The minimum direct gaps in this table were calculated for 12 crystals that contain antimony with LDA. The calculations were run in GPAW 26.7.0. All structures used here had first been relaxed with rVV10. The mean atomic mass is not a result of the calculations but follows directly from the formula.

| crystal | minimum direct gap (eV) | mean atomic mass (u) |
|---|---|---|
| GeBi2Sb2Te7 (P3m1) | 0.2 | 135.6 |
| GeBi2Sb2Te7 (P-3m1) | 0.2 | 135.6 |
| GeSb4Te7 (P-3m1) | 0.1 | 121.1 |
| InGe2SbTe5 (P3m1) | 0.6 | 113.3 |
| GeBi3SbS7 (P3m1) | 0.4 | 87.1 |
| ScGeSnSbSe5 (P3m1) | 0.7 | 83.7 |
| SnBiSbS4 (R3m) | 0.4 | 82.5 |
| GeBi2Sb2S7 (P3m1) | 0.4 | 79.9 |
| In3GeSbS7 (P3m1) | 0.8 | 63.6 |
| Y3GeSbS7 (P3m1) | 1.1 | 57.1 |
| ScGe2SbS5 (P3m1) | 0.8 | 52.5 |
| Sc3GeSbS7 (P3m1) | 1.2 | 46.1 |

Crystals with a larger minimum direct gap mostly have a lower mean atomic mass. InGe2SbTe5 goes against this trend. Its minimum direct gap is larger than that of SnBiSbS4, 0.6 eV against 0.4 eV. Yet its mean atomic mass is higher, 113.3 u against 82.5 u. These results do not establish that every crystal listed can be made. Some of them are known only from calculations.